Calculated with PBE in Quantum ESPRESSO 7.5, the ionisation energy and band gap of 10 films that contain chlorine are collected in the table below.

```
crystal             crystal structure                     film  ionisation energy (eV)  band gap (eV)
TiBrCl(100)                    P4/nmm                    6.9 Å                    4.11           0.62
Cu3Ag2BrCl4(11-20)                R3m                    3.9 Å                    4.85           1.06
CsAgCl2(001)                     Cmcm                    8.7 Å                    5.47           2.71
TlCl(001)                   rock salt                    6.5 Å                    5.64           3.42
K2BrCl(11-20)                    R-3m                    9.2 Å                    5.66           3.99
CuBiSCl2(100)                    Cmcm                    6.0 Å                    5.86           1.35
Li4BrCl3(10-10)                     –  14 Å, Br at the surface                    6.82           4.82
LaCl3(0001)                         –   9 Å, Cl at the surface                    7.21           3.78
BaBrCl(100)                    P4/nmm                   12.3 Å                    7.27           4.75
KClO4(001)                          –    7 Å, O at the surface                    7.44           5.50
```

The largest band gap in the table belongs to KClO4(001) (5.50 eV), the smallest to TiBrCl(100) (0.62 eV). The table shows a tendency for a higher ionisation energy to go along with a larger band gap. Compared with TlCl(001), CuBiSCl2(100) has the higher ionisation energy (5.86 eV against 5.64 eV), yet its band gap, at 1.35 eV against 3.42 eV, is smaller.